This table contains calculated values of the defect formation energy and outward shift of the neighbours for 13 point defects in crystals that contain niobium. The calculations were made with LDA in GPAW.

```
crystal      crystal structure                                                             defect  defect formation energy (eV)  mean outward shift of neighbours (Å)
NbW2MoSi8                 P2/m          Si vacancy (next to 2 Mo, 5 Si and 3 W), cell of 23 atoms                           3.2                                 -0.03
TiNbAl6                   C2/m  Ti-on-Al antisite (next to 8 Al, 3 Nb and 1 Ti), cell of 24 atoms                           0.9                                 -0.01
Nb3Ge                    Pm-3n                                       Ge vacancy, cell of 31 atoms                           3.3                                  0.01
NbAlRu2                Heusler                                Ru-on-Al antisite, cell of 32 atoms                           3.3                                  0.04
TiNbAlC                  P-3m1                                Nb-on-Ti antisite, cell of 32 atoms                           0.2                                  0.02
Ta2NbC3                  P-3m1                                Ta-on-Nb antisite, cell of 24 atoms                          -0.1                                 -0.01
TiNbCo4                  F-43m                                Co-on-Ti antisite, cell of 24 atoms                           1.0                                 -0.04
TaNbWC3                   I4mm                                Ta-on-Nb antisite, cell of 30 atoms                          -0.1                                 -0.01
Ti4TaNb2Al9               Pmmm                  Ta-on-Nb antisite (site 1 of 2), cell of 32 atoms                           0.1                                  0.00
TiTaNbC3                  I4mm                                       Ti vacancy, cell of 29 atoms                           6.5                                  0.06
ZrNbO4                   P-4m2                                Nb-on-Zr antisite, cell of 24 atoms                           3.2                                 -0.03
TiNbO4                    Cmmm                                       Nb vacancy, cell of 23 atoms                           5.7                                  0.12
Zr3NbO8                   Pmm2                          O vacancy (site 2 of 6), cell of 23 atoms                           5.8                                 -0.08
```

The Nb vacancy in TiNbO4 has the largest outward shift of the neighbours of the table, 0.12 Å, and the O vacancy in Zr3NbO8 the smallest, -0.08 Å. The defect formation energy and the outward shift of the neighbours do not appear to be related in any clear way here. Defect energies are given for neutral defects, with atoms exchanged with the pure elements.